Band gaps of crystals that contain lead

For 12 crystals that contain lead, the band gaps were calculated with PW91 using PySCF, and the results are collected in the table below. Each crystal structure was first relaxed with PBEsol, and the calculations were then performed on the relaxed structures. The mean atomic mass is not a result of the calculations. It follows directly from the chemical formula.

```
crystal,structure,band gap (eV),mean atomic mass (u)
TiSnPb2O6,P4/mmm,2.3,67.70
Pb6SeS5,C2/m,0.2,123.54
PbTiO3,Amm2,1.8,60.61
NbCrPb,P-62m,0.0,117.37
SiPbBi2,R3m,0.0,163.31
BaSn2PbSe6,P4/mmm,0.0,105.58
SnPbO3,P4mm,1.1,74.78
Tl2SnPbI6,P4/mmm,0.5,149.61
SnPb3,P6_3/mmc,0.0,185.08
BaTi2PbO6,Pmm2,1.9,53.63
PbTiO3,R3m,2.0,60.61
ZrTi2Pb3O9,P4/mmm,1.6,63.50
```

Crystals with a larger band gap tend to have a lower mean atomic mass, although the trend is not perfect. Tl2SnPbI6 and BaSn2PbSe6 go against this tendency. The band gap is larger for Tl2SnPbI6 (0.5 eV) than for BaSn2PbSe6 (0.0 eV), whereas the mean atomic mass of Tl2SnPbI6, 149.61 u, is higher than that of BaSn2PbSe6, 105.58 u. The mean band gap is 1.8 eV among the 6 crystals that contain oxygen and 0.1 eV among the remainder. Not all of these crystals are necessarily obtainable in practice. Some exist only on paper, and calculations like these cannot settle the question.